# Band gap, effective hole mass and effective electron mass across crystals of three elements

I ran 7 crystals of three elements through Elk 10.4.9 at the PW91 level. The table gives their band gap, effective hole mass and effective electron mass. I didn't relax the structures with the method used here. They had been relaxed with PBEsol beforehand. The mean atomic mass isn't a calculated result. It follows from the formula.

| crystal | band gap (eV) | hole mass (mₑ) | electron mass (mₑ) | mean atomic mass (u) |
|---|---|---|---|---|
| BaClF (P4/nmm) | 5.387 | 1.5 | 0.556 | 63.9 |
| LaScO3 (P3m1) | 3.591 | 2.0 | 1.050 | 46.4 |
| CsRb3H4 (Pm-3m) | 2.469 | 0.8 | 0.483 | 49.2 |
| Cs3RbH4 (Pm-3m) | 1.818 | 0.6 | 0.490 | 61.0 |
| GaAlP2 (P3m1) | 1.508 | 0.3 | 0.286 | 39.7 |
| TiNiSi (half-Heusler) | 0.798 | 1.2 | 0.902 | 44.9 |
| Al2SbAs (P3m1) | 0.326 | 0.2 | 0.103 | 62.7 |

Effective hole mass and band gap tend to go together. Where the effective hole mass is larger, the band gap is usually larger too. It doesn't hold for every pair. TiNiSi has an effective hole mass of 1.2 mₑ and Cs3RbH4 one of 0.6 mₑ. Still, the band gap of TiNiSi (0.798 eV) is smaller than that of Cs3RbH4 (1.818 eV).